Values of surface energy and mean nearest-neighbour distance calculated for films with (001) faces

For 14 films with (001) faces, the surface energy and mean nearest-neighbour distance given below were calculated with SevenNet-0 in SevenNet 0.13.0.

| crystal | crystal structure | film | surface energy (J/m²) | mean nearest-neighbour distance (Å) |
|---|---|---|---|---|
| PdSb2(001) | Pa-3 | 6.6 Å | 0.34 | 2.659 |
| TaW6(001) | C2/m | 7.0 Å | 4.20 | 2.607 |
| HfTa2Si6(001) | C222 | 13.3 Å | 1.56 | 2.573 |
| TiSiGe(001) | P2/c | 6.0 Å | 1.04 | 2.542 |
| CoIr2(001) | C2/c | 4.3 Å | 1.48 | 2.519 |
| CaO(001) | rock salt | 9.6 Å | 0.60 | 2.353 |
| MnSi(001) | P2_13 | 6.8 Å | 1.84 | 2.333 |
| W2C(001) | Pbcn | 5.2 Å | 3.90 | 2.080 |
| TiN(001) | rock salt | 8.4 Å | 1.41 | 2.080 |
| HfO2(001) | I4_1/amd | 13.1 Å | 1.26 | 2.071 |
| SnO2(001) | Pa-3 | 10.3 Å | 1.30 | 2.061 |
| MgTi2O5(001) | Cmcm | 10.0 Å | 1.02 | 1.854 |
| GeO2(001) | P4_12_12 | 7.3 Å | 1.35 | 1.723 |
| SiO2(001) | rutile | 8.1 Å | 2.50 | 1.707 |

Knowing the surface energy of a crystal in this set says little about its mean nearest-neighbour distance.